Values of ionisation energy, electron affinity and band gap for films with (100) faces

The following table covers 10 films with (100) faces. It shows their calculated ionisation energy, electron affinity and band gap, obtained with PW91 in SIESTA 5.4.2. These results rest on structures relaxed with PBE, which is another method than the one used here.

| crystal | crystal structure | film | ionisation energy (eV) | electron affinity (eV) | band gap (eV) |
|---|---|---|---|---|---|
| CsClO3(100) | Pmn2_1 | 9.8 Å | 5.938 | 0.76 | 5.178 |
| HfO2(100) | P4_2/nmc | 9.0 Å | 4.980 | 1.76 | 3.218 |
| BaLi2Si(100) | Pmmn | 9.3 Å | 2.418 | 2.00 | 0.417 |
| LaAlO3(100) | I4/mcm | 8.1 Å | 6.092 | 2.34 | 3.756 |
| SiGe2(100) | Pmn2_1 | 4.0 Å, H-capped | 5.046 | 2.89 | 2.154 |
| CaMg2Sn2S5(100) | I4/mmm | 8.0 Å | 4.554 | 3.11 | 1.440 |
| Mg2SiSnN4(100) | I-4 | 4.7 Å | 4.275 | 3.55 | 0.728 |
| Si2PbC3(100) | Imm2 | 9.8 Å | 4.920 | 4.77 | 0.146 |
| Ga2InN3(100) | Cmc2_1 | 15.0 Å | 6.029 | 4.90 | 1.124 |
| HfGeO4(100) | Cmmm | 9.9 Å | 7.622 | 7.20 | 0.417 |

Of all the crystals here, CsClO3(100) has the largest band gap, with 5.178 eV. The smallest band gap is found for Si2PbC3(100), with 0.146 eV. Compare the columns for band gap and electron affinity. Where the band gap is larger, the electron affinity is mostly smaller. Not every pair fits. Compare CaMg2Sn2S5(100) (band gap 1.440 eV, electron affinity 3.11 eV) with BaLi2Si(100) (band gap 0.417 eV, electron affinity 2.00 eV). The band gap is larger for CaMg2Sn2S5(100), and yet the electron affinity is larger. Of the crystals in the table, 4 contain oxygen. These have a mean band gap of 3.142 eV. The other crystals have a mean of 1.002 eV.